## Data brief on crystals of space group Cmcm that contain iodine: Poisson's ratio, lattice parameter b and maximum zone-centre phonon frequency without LO shift

Below are the Poisson's ratio, lattice parameter b and maximum zone-centre phonon frequency without LO shift of 7 crystals of space group Cmcm that contain iodine, each calculated with PBEsol using the unnamed code.

| crystal | Poisson's ratio | b (Å) | max. phonon at Γ, no LO shift (cm⁻¹) |
|---|---|---|---|
| BaInIO2 | 0.2888 | 13.07 | 538 |
| SrBiIO2 | 0.2660 | 13.40 | 522 |
| TlAg2I3 | 0.3174 | 14.16 | 170 |
| KAg2I3 | 0.3102 | 14.11 | 164 |
| RbAg2I3 | 0.2992 | 14.07 | 159 |
| CsAg2I3 | 0.2965 | 13.96 | 153 |
| RbPbI3 | 0.3223 | 15.24 | 108 |

I see a tendency for a larger lattice parameter b to go with a higher Poisson's ratio. It is not without exceptions. SrBiIO2 and BaInIO2 do not fit the tendency. With 13.40 Å against 13.07 Å, SrBiIO2 has the larger lattice parameter b, while its Poisson's ratio of 0.2660 is lower than the 0.2888 of BaInIO2. The series KAg2I3 14.11 Å, RbAg2I3 14.07 Å, CsAg2I3 13.96 Å varies a single element down its group. The lattice parameter b falls throughout. For lattice parameter b, the range runs from 13.07 Å for BaInIO2 up to 15.24 Å for RbPbI3.